This table gives calculated values of gap between filled and empty levels and outward shift of the neighbours for 9 sulfur vacancies. The calculations were done with PBE+D3(BJ) in the unnamed plane-wave code.

| crystal | crystal structure | defect | gap between filled and empty levels (eV) | mean outward shift of neighbours (Å) |
|---|---|---|---|---|
| WMo3SeS7 | P3m1 | S vacancy (site 2 of 7), cell of 47 atoms | 0.47 | −0.045 |
| Ga8Se5S3 | P3m1 | S vacancy (site 1 of 3), cell of 47 atoms | 0.46 | −0.278 |
| Ga3InSe2S2 | P3m1 | S vacancy (next to 3 Ga), cell of 31 atoms | 0.37 | −0.128 |
| GaTlSeS | P3m1 | S vacancy (next to 3 Tl), cell of 31 atoms | 0.27 | −0.151 |
| In4Te2SeS | P3m1 | S vacancy, cell of 31 atoms | 0.15 | −0.260 |
| MoSeS | P-6m2 | S vacancy, cell of 23 atoms | 0.04 | −0.020 |
| Mo2SeS3 | P3m1 | S vacancy (site 3 of 3), cell of 23 atoms | 0.04 | −0.024 |
| Mo4TeSe4S3 | P3m1 | S vacancy (site 1 of 3), cell of 47 atoms | 0.00 | −0.018 |
| HfSeS | P3m1 | S vacancy, +1.5% biaxial strain in the (0001) plane, cell of 26 atoms | 0.00 | 0.343 |

Of the crystals in the table, the S vacancy in HfSeS has the largest outward shift of the neighbours, at 0.343 Å, and the S vacancy in Ga8Se5S3 has the smallest, at −0.278 Å. There is a tendency here: the larger the gap between filled and empty levels, the smaller the outward shift of the neighbours. It does not hold for every pair. Compare the S vacancy in WMo3SeS7 with the S vacancy in In4Te2SeS. Although the S vacancy in WMo3SeS7 has the larger gap between filled and empty levels of the two (0.47 eV and 0.15 eV), its outward shift of the neighbours of −0.045 Å is larger than the −0.260 Å of the S vacancy in In4Te2SeS. Averaged over the 3 crystals that contain gallium, the outward shift of the neighbours is −0.186 Å, compared with −0.004 Å for the remaining crystals.